Values of refractive index at 589 nm and extinction coefficient at 193 nm for a set of crystals of two elements

Each row of the table is one of 6 crystals of two elements. The refractive index at 589 nm and extinction coefficient at 193 nm are given for each. The calculations used LDA and were run in Elk 10.4.9. All structures had already been relaxed with r2SCAN+rVV10. The calculations here used those structures.

| crystal | structure | refractive index at 589 nm | extinction coefficient at 193 nm |
|---|---|---|---|
| Se2C | CdI2 type | 2.697 | 2.333 |
| PbO | Pbcm | 3.253 | 1.659 |
| Sn2O3 | R-3 | 2.510 | 1.005 |
| PbS | Cmcm | 5.034 | 1.914 |
| SnS | Cmcm | 5.319 | 2.041 |
| Se2C | Cmce | 3.692 | 0.353 |

In this set, Se2C (CdI2 type) has the highest extinction coefficient at 193 nm: 2.333. Se2C (Cmce) lies at the other end, with 0.353. Look at the extinction coefficient at 193 nm and refractive index at 589 nm columns side by side. No clear trend appears in this set.